This table lists the formation energy and maximum atomic spin moment of 17 crystals of space group Cm that contain oxygen. The values were calculated with PBE+U in VASP 6.6.1.

```
crystal      formation energy (eV/atom)  max. spin moment of an atom (μB)
NbMn7O12                          −2.12                              4.67
Mn4B3BiO10                        −2.34                              4.65
ZrMn9O15                          −2.04                              4.64
Cs6MnFeO5                         −1.45                              4.43
Ta2MnFeO8                         −2.71                              4.31
RbFeSn3O8                         −2.02                              4.30
Fe11CuO17                         −1.57                              4.26
CaMnCO5                           −2.20                              3.60
Nb2MnO7                           −2.61                              3.29
Mg3Cr8NiO16                       −2.49                              2.93
Ta2CrO7                           −2.91                              2.79
AlInCo3O6                         −1.94                              2.67
Ca4VCr2O10                        −2.79                              2.48
Li4Nb3V5O16                       −2.64                              2.43
NbNi2AsO7                         −1.95                              1.80
CsNiSn3O8                         −1.84                              1.50
V4Cd2O9F2                         −2.30                              1.11
```

In this table, the maximum atomic spin moment and the formation energy are not clearly related. The maximum atomic spin moment of Ta2MnFeO8 (4.31 μB) is almost equal to that of Fe11CuO17 (4.26 μB). Yet the formation energy differs clearly, with −2.71 eV/atom for Ta2MnFeO8 and −1.57 eV/atom for Fe11CuO17.